This table contains calculated values of band gap, ionisation energy and electron affinity for 11 films with (11-20) faces. The calculations used rSCAN and were carried out in VASP. Structural relaxation was performed separately, with PBE.

```
crystal	crystal structure	film	band gap (eV)	ionisation energy (eV)	electron affinity (eV)
In6BiSb3As2(11-20)	–	7 Å, As at the surface	0.53	5.0	4.435
Al5As3P2(11-20)	R3m	6.0 Å	0.56	5.7	5.146
SiPbC2(11-20)	P3m1	3.4 Å	0.75	5.0	4.268
Ge2SnTe2Se(11-20)	P3m1	4.2 Å	0.97	5.0	4.017
AlGa2SbAs2(11-20)	P3m1	10.4 Å	0.98	5.2	4.176
Al5As2P3(11-20)	R3m	7.9 Å	1.59	5.9	4.321
LiO(11-20)	P6_3/mmc	7.9 Å	2.36	4.9	2.541
Li2NbSbO6(11-20)	R-3	10.4 Å	2.49	7.6	5.073
ZnBeO2(11-20)	P3m1	5.9 Å	3.02	6.5	3.442
Mg5Se2S3(11-20)	R3m	6.2 Å	3.36	6.3	2.987
BeSe(11-20)	wurtzite	3.7 Å	4.26	6.8	2.547
```

The data show a tendency for a larger band gap to go with a higher ionisation energy. Compare LiO(11-20) (band gap 2.36 eV, ionisation energy 4.9 eV) with Al5As3P2(11-20) (band gap 0.56 eV, ionisation energy 5.7 eV). Here the crystal with the larger band gap has the lower ionisation energy.